SIESTA calculations with vdW-DF-cx gave the mean nearest-neighbour distance and c-axis product of resistivity and mean free path of the 10 crystals of two elements tabulated below.

\begin{tabular}{lrr}
\hline
crystal & mean nearest-neighbour distance (Å) & c-axis product of resistivity and mean free path (×10⁻¹⁶ Ω m²) \\
\hline
TaS2 (R3m) & 2.4694 & 343.490 \\
LaI2 (I4/mmm) & 3.3534 & 260.595 \\
NbS2 (R3m) & 2.4747 & 69.930 \\
SbI2 (I4/mmm) & 3.3260 & 27.600 \\
BiI2 (I4/mmm) & 3.3768 & 27.120 \\
PtTe2 (CdI2 type) & 2.7321 & 16.982 \\
PdTe2 (CdI2 type) & 2.7379 & 13.397 \\
TiAl (P4/mmm) & 2.8077 & 10.332 \\
NbIr (P4/mmm) & 2.7891 & 6.077 \\
CuIr (P4/mmm) & 2.6393 & 5.437 \\
\hline
\end{tabular}

TaS2 has the largest c-axis product of resistivity and mean free path in the table (343.490 ×10⁻¹⁶ Ω m²), CuIr the smallest c-axis product of resistivity and mean free path (5.437 ×10⁻¹⁶ Ω m²). The mean nearest-neighbour distance shows no clear dependence on the c-axis product of resistivity and mean free path in these data.